### Band gap and density across a set of crystals of space group P1

The table lists the band gap and density of 16 crystals of space group P1, all calculated with PBEsol in GPAW 26.7.0.

| crystal | band gap (eV) | density (g/cm³) |
|---|---|---|
| Ta2NbW3C5 | 0.000 | 14.141 |
| Co2NiPdSi4 | 0.000 | 7.090 |
| Ge2BiSbTe5 | 0.000 | 6.755 |
| Cd2Ge2Bi2AsP | 0.000 | 6.581 |
| ZnCu2GeTe2Se2 | 0.000 | 5.888 |
| SiGe2PbN4O2 | 1.602 | 5.302 |
| ZrVTe3S5 | 0.000 | 5.178 |
| GePbSeS3 | 0.657 | 4.719 |
| ZrVTeS7 | 0.000 | 4.276 |
| Al3GaTe2Se2S2 | 1.748 | 3.939 |
| GeSnSeS3 | 1.714 | 3.861 |
| TiSiGe2N4O2 | 2.674 | 3.640 |
| SiSeS | 2.498 | 3.256 |
| Ti2SiGeN4O2 | 2.480 | 3.191 |
| KCrSbAsS7 | 0.399 | 3.135 |
| ZrTi2Si3O12 | 4.147 | 2.631 |

Density and band gap roughly move against each other: where the density is higher, the band gap is mostly smaller. The trend fails for Al3GaTe2Se2S2 and KCrSbAsS7. Al3GaTe2Se2S2 leads in density, 3.939 g/cm³ to 3.135 g/cm³, and yet its band gap of 1.748 eV is larger than the 0.399 eV of KCrSbAsS7. Compare Ti2SiGeN4O2 and KCrSbAsS7: the density is almost equal (3.191 g/cm³ against 3.135 g/cm³), the band gap is not (2.480 eV against 0.399 eV). The 3 crystals that contain titanium have a mean band gap of 3.100 eV. For the others it is 0.663 eV. With PBEsol, calculated band gaps tend to come out smaller than the measured values. Whether all of these crystals can be made is not something these calculations show. Some exist only on paper so far.